This entry gives the calculated maximum zone-centre phonon frequency without LO shift, minimum optical phonon frequency and mean nearest-neighbour distance for 12 crystals of three elements, obtained with PET-MAD-S 1.6+D3(BJ) in UPET.

```
crystal   structure  max. phonon at Γ, no LO shift (cm⁻¹)  min. optical phonon at Γ (cm⁻¹)  mean nearest-neighbour distance (Å)
Si2SnN4        Imma                                899.89                           132.72                                1.857
SiGe5N8       F-43m                                893.80                           155.03                                1.871
AuAsF4         Cmmm                                445.67                          −270.89                                2.100
Sr2TiO4      I4/mmm                                570.58                           122.84                                2.105
Zn2SeS        P-4m2                                290.26                            83.12                                2.363
GaInP2         P3m1                                359.72                            64.97                                2.401
MgZnCl4        C2/m                                328.51                            92.57                                2.469
Al4SbAs3       Amm2                                375.92                            55.89                                2.478
Hf4SeS7        P3m1                                328.48                            14.41                                2.551
AlIn4As5        R3m                                369.15                            32.14                                2.568
GaAlSb2         R3m                                323.52                            43.87                                2.652
La2Se2S       P-6m2                                314.39                           −70.41                                2.901
```

Of all entries, La2Se2S has the largest mean nearest-neighbour distance (2.901 Å) and Si2SnN4 the smallest mean nearest-neighbour distance (1.857 Å). The table shows a tendency for the mean nearest-neighbour distance to be smaller when the maximum zone-centre phonon frequency without LO shift is higher. One exception involves AlIn4As5 and Zn2SeS. The maximum zone-centre phonon frequency without LO shift of AlIn4As5 (369.15 cm⁻¹) exceeds that of Zn2SeS (290.26 cm⁻¹), while its mean nearest-neighbour distance (2.568 Å) is larger than that of Zn2SeS (2.363 Å).

A negative value in the phonon table marks an imaginary frequency, and an imaginary frequency shows that the structure is not stable in this form.